Crystals that contain yttrium: refractive index, band gap and density

Calculations with r2SCAN in the unnamed code provided the refractive index, band gap and density for the 15 crystals that contain yttrium in the following table.

```
crystal       structure  long-wavelength refractive index  band gap (eV)  density (g/cm³)
Na3Y3Se5S            Cm                             2.293           2.34            4.204
YHO2             Pmn2_1                             1.841           5.43            4.373
YScV2O8             I-4                             2.249           2.86            4.533
Y2ScGaN4             Pm                             2.511           2.01            4.736
YV2GaO8             I-4                             2.314           2.26            4.984
Y3AlO6               R3                             1.966           5.25            5.130
LaY2Cu3O6          C2/m                             2.151           2.85            5.155
LuY2ScO6             Cm                             1.984           4.50            5.822
LaY3O6               Cm                             2.053           4.50            5.833
YIn2Cu3O6          C2/m                             2.210           1.37            5.882
Y2Sc2GaIn2N7       Imm2                             2.944           1.62            6.319
Y2TaNbO8             C2                             2.094           4.16            6.533
LuYAl2O6           Imm2                             1.979           5.13            6.860
LuYIn2O6           Imm2                             2.047           2.66            7.405
LuYGa2O6           Imm2                             2.054           4.58            7.594
```

Where the refractive index is higher, the band gap is in most cases smaller. This does not hold for YV2GaO8 and YIn2Cu3O6. The refractive index of YV2GaO8 is higher (2.314 against 2.210), while its band gap is larger (2.26 eV against 1.37 eV). Likewise, the pair of Y2TaNbO8 and LuYIn2O6 does not follow the pattern, since Y2TaNbO8 has the higher refractive index (2.094 against 2.047) while its band gap (4.16 eV) is larger than that of LuYIn2O6 (2.66 eV). Although the refractive index of LuYIn2O6 (2.047) is close to that of LuYGa2O6 (2.054), their band gap differs clearly, at 2.66 eV and 4.58 eV.